This entry collects formation energy and maximum atomic spin moment of 9 crystals of space group I4/m, each obtained with PBE+U in VASP.

```
crystal,formation energy (eV/atom),max. spin moment of an atom (μB)
EuAg8P4,0.01,6.7
Ba5Eu4Mg4,0.00,6.8
SrEu9Si6,-0.43,6.8
GdTl9Te6,-0.64,6.9
Sr2CrSO6,-2.28,3.7
Ca2NiReO6,-2.46,1.8
SrV2CuF11,-2.94,1.3
SrV2TlF11,-2.99,1.1
BaLiV2F11,-3.23,1.0
```

EuAg8P4 has the highest formation energy in the table (0.01 eV/atom), and BaLiV2F11 has the lowest formation energy (−3.23 eV/atom). The maximum atomic spin moment tends to follow the formation energy: a higher formation energy usually comes with a larger maximum atomic spin moment. EuAg8P4 and GdTl9Te6 go against this tendency: EuAg8P4 has the higher formation energy (0.01 eV/atom against −0.64 eV/atom), yet its maximum atomic spin moment is smaller (6.7 μB against 6.9 μB). Averaged over the 3 crystals that contain europium, the formation energy is −0.14 eV/atom, compared with −2.42 eV/atom for the rest.